**Calculated elastic constant C11 and elastic constant C13 of crystals that contain zinc**

For 13 crystals that contain zinc, the elastic constant C11 and elastic constant C13 were calculated with PBE in GPAW 26.7.0. The values are given below.

| crystal | structure | C11 (GPa) | C13 (GPa) |
|---|---|---|---|
| ZnPt | P4/mmm | 286.73 | 149.4 |
| ZnPd | P4/mmm | 209.50 | 128.5 |
| Mn3Zn2Al | P4/mmm | 205.77 | 100.9 |
| MgZnF4 | P-42_1m | 120.99 | 72.2 |
| Y2ZnRh | P4/mmm | 117.75 | 58.8 |
| Zn2SeS | P-4m2 | 111.37 | 50.8 |
| ZnHgS2 | P6_3mc | 83.07 | 40.3 |
| ZnS | P6_3mc | 117.53 | 39.8 |
| MgZnSeS | R3m | 93.92 | 33.8 |
| Zn2HgTe2S | P3m1 | 65.70 | 28.7 |
| Zn4Te2SeS | P3m1 | 84.93 | 28.4 |
| Zn2CdTe3 | P3m1 | 68.24 | 24.2 |
| ZnCl2 | I-42d | 12.84 | 8.4 |

A tendency is seen for the elastic constant C11 to be higher in crystals whose elastic constant C13 is higher. ZnHgS2 and MgZnSeS run against this. ZnHgS2 has the higher elastic constant C13 (40.3 GPa against 33.8 GPa), but its elastic constant C11, 83.07 GPa, is lower than the 93.92 GPa of MgZnSeS. Split by whether they contain tellurium, the crystals give mean elastic constants C13 of 27.1 GPa (3 crystals) and 68.3 GPa (the rest). Elastic constant C13: maximum for ZnPt (149.4 GPa), minimum for ZnCl2 (8.4 GPa).